## Calculated minimum direct gap and volume per atom of crystals that contain aluminium

We calculated the minimum direct gap and volume per atom of 16 crystals that contain aluminium. The method was vdW-DF-C09, and the program was SIESTA. The results are in the table.

```
crystal	structure	minimum direct gap (eV)	volume per atom (Å³)
Al2O3	R-3c	5.9	8.7
ScAlO3	R3c	4.9	9.8
Zr2Al2O7	C2/m	3.4	12.2
Hf2Al2O7	C2/m	3.2	11.9
LiAlAs2O7	C2	2.9	11.0
Al2GaInO6	P-3m1	2.6	10.4
AlP	wurtzite	2.4	20.9
Al5As2P3	R3m	2.2	21.8
Al2GaB3N6	Cm	2.1	9.0
AlN	P-6m2	1.4	11.3
AlB3PN3	Cm	1.4	10.8
AlCuTe2	I-42d	1.2	27.8
AlIn2AsP2	I-4m2	0.9	24.9
AlBP2	P-6m2	0.8	19.9
AlIn3As2P2	Cm	0.6	26.0
GaAlSb2	R3m	0.3	29.5
```

Volume per atom and minimum direct gap tended to move in opposite directions. A larger volume per atom usually came with a smaller minimum direct gap. An exception appeared with Zr2Al2O7. Its volume per atom of 12.2 Å³ exceeded the 9.0 Å³ of Al2GaB3N6. Its minimum direct gap of 3.4 eV was nonetheless larger than that of Al2GaB3N6, which was 2.1 eV. The 6 crystals that contain oxygen had a mean minimum direct gap of 3.8 eV. The others averaged 1.3 eV. Al2O3 had the largest minimum direct gap in the table, 5.9 eV. GaAlSb2 had the smallest, 0.3 eV.

A calculation of this kind says nothing on whether a crystal can be made. Some of these are known only on paper.